Calculations with PBEsol in the unnamed code gave the minimum optical phonon frequency, minimum direct gap and maximum zone-centre phonon frequency without LO shift of 7 crystals of three elements, which are collected in the table below.

\begin{tabular}{lrrr}
\hline
crystal & min. optical phonon at Γ (cm⁻¹) & minimum direct gap (eV) & max. phonon at Γ, no LO shift (cm⁻¹) \\
\hline
LiBiO3 (P2\_1/c) & 51.7 & 0.635 & 674.6 \\
ZnCd2Te3 (Imm2) & 36.2 & 0.764 & 176.0 \\
NaSnP (P6\_3mc) & 35.7 & 1.208 & 318.1 \\
HfTiO4 (Pc) & 126.6 & 3.004 & 773.0 \\
YTaO4 (P2/c) & 118.7 & 4.447 & 800.8 \\
AlB2N3 (P3m1) & 123.0 & 4.711 & 1221.0 \\
Li3TaO4 (Pmn2\_1) & 88.2 & 5.481 & 833.0 \\
\hline
\end{tabular}

Crystals with a higher maximum zone-centre phonon frequency without LO shift tended to have a larger minimum direct gap as well. One exception was LiBiO3, whose maximum zone-centre phonon frequency without LO shift of 674.6 cm⁻¹ was higher than the 176.0 cm⁻¹ of ZnCd2Te3, while its minimum direct gap, 0.635 eV, was smaller than that of ZnCd2Te3, 0.764 eV. Of the crystals in the table, Li3TaO4 had the largest minimum direct gap, at 5.481 eV, and LiBiO3 the smallest, at 0.635 eV.